The following table gives calculated band gaps for 10 crystals that contain phosphorus. The calculations used HSE06+D4 and were carried out in the unnamed code. Keep in mind that the geometries come from an earlier relaxation with r2SCAN. Note for newcomers: the mean atomic mass column comes from the chemical formula, not from the calculations.

```
crystal      structure  mean atomic mass (u)  band gap (eV)
In3Sb2P           Pmm2                   103          0.153
In6Sb3AsP2        Pmm2                    99          0.252
In6SbAs3P2          Pm                    91          0.284
In3SbAsP          Pmm2                    95          0.372
In3As2P           Pmm2                    88          0.663
Al2Ga2As3P        Fmm2                    56          2.003
AlGa3AsP3           Cm                    50          2.124
Al2Ga2AsP3        Fmm2                    45          2.131
AlGaAsP     I2_12_12_1                    51          2.145
GaAlP2           P-4m2                    40          2.300
```

The band gap spans a range from 0.153 eV for In3Sb2P up to 2.300 eV for GaAlP2. The table shows an inverse tendency between band gap and mean atomic mass. A larger band gap mostly comes with a lower mean atomic mass. In3SbAsP and In6SbAs3P2 go against this tendency. The band gap of In3SbAsP (0.372 eV) is larger than that of In6SbAs3P2 (0.284 eV), yet its mean atomic mass (95 u) is higher than the mean atomic mass of In6SbAs3P2 (91 u). Averaged over the 5 crystals that contain indium, the band gap is 0.345 eV, compared with 2.141 eV for the remaining crystals.